**Band gaps of crystals of two elements**

Calculations with LDA, run in SIESTA, provide the band gaps of the 8 crystals of two elements in the table below. Before these calculations, the crystal structures were relaxed with HSE06+D3. We take the mean atomic mass from the chemical formula. No calculation is needed for it.

```
crystal,band gap (eV),mean atomic mass (u)
HfSe2 (R-3m),0.3,112.1
InSe (P-6m2),0.3,96.9
Te2C (Pbcn),1.1,89.1
As2Se3 (C2/m),0.5,77.4
NbS3 (P-1),0.3,47.3
GeS2 (P2_1/c),2.3,45.6
RuO4 (C2/c),2.6,33.0
SiS2 (P2_1/c),3.0,30.7
```

The mean band gap is 0.4 eV among the 3 crystals that contain selenium, compared with 1.9 eV among the others. When we move to crystals whose mean atomic mass is higher, the band gap mostly becomes smaller. The tendency does not hold for Te2C and NbS3. Although Te2C has a higher mean atomic mass (89.1 u against 47.3 u), its band gap is larger than that of NbS3 (1.1 eV against 0.3 eV).